Below you'll find 9 crystals of space group P3m1 that contain antimony with their lattice parameter a and elastic constant C13. These are calculated values. The method was SevenNet-0, run in SevenNet.

| crystal | a (Å) | C13 (GPa) |
|---|---|---|
| AlGa2Sb3 | 4.403 | 31.14 |
| GaIn3Sb2As2 | 4.443 | 28.99 |
| AlGaSbAs | 4.182 | 33.47 |
| AuSbTe2 | 4.626 | 30.72 |
| Al4SbAs2P | 4.069 | 40.87 |
| ZnInNiSb | 4.245 | 50.94 |
| ZnSiSb2 | 4.306 | 39.67 |
| Al2GaSb3 | 4.406 | 33.59 |
| AlGaIn2Sb4 | 4.539 | 29.43 |

Lattice parameter a and elastic constant C13 mostly move in opposite directions. Where the lattice parameter a is larger, the elastic constant C13 is usually lower. Compare AuSbTe2 with GaIn3Sb2As2. AuSbTe2 has the larger lattice parameter a of the two, 4.626 Å against 4.443 Å. Its elastic constant C13 is still higher, 30.72 GPa against 28.99 GPa. The elastic constant C13 ranges from 28.99 GPa for GaIn3Sb2As2 to 50.94 GPa for ZnInNiSb.